The table below lists the band gap on the k-point mesh and net spin moment per atom outside the frozen 4f shells of 6 crystals of four elements, calculated with PBE+U in VASP. A gap below 0.1 eV counts as zero. Note on the columns: the mean atomic mass is obtained from the formula, not from the calculations.

\begin{tabular}{lrrr}
\hline
crystal & gap on the k-point mesh (eV) & net moment per atom, without frozen 4f (μB) & mean atomic mass (u) \\
\hline
GdHoPd8C2 (P6/mmm) & 0.00 & 0.00 & 99.8 \\
Pr2Mn3Sb3O14 (C2/m) & 1.17 & 0.18 & 47.1 \\
TbFe3B4O12 (C2) & 2.47 & 0.25 & 28.1 \\
NdFe3B4O12 (C2) & 2.44 & 0.25 & 27.4 \\
Sr3DyMn2O8 (Amm2) & 0.00 & 0.50 & 47.4 \\
Gd4Tb8Co5Bi (Immm) & 0.00 & 1.57 & 133.6 \\
\hline
\end{tabular}

Crystals with a higher mean atomic mass tend to have a smaller band gap on the k-point mesh. The trend does not hold for every pair. TbFe3B4O12 has the higher mean atomic mass (28.1 u against 27.4 u), yet its band gap on the k-point mesh is larger than that of NdFe3B4O12 (2.47 eV against 2.44 eV). Although the mean atomic mass of Pr2Mn3Sb3O14 (47.1 u) nearly equals that of Sr3DyMn2O8 (47.4 u), the band gap on the k-point mesh differs clearly, 1.17 eV for Pr2Mn3Sb3O14 and 0.00 eV for Sr3DyMn2O8.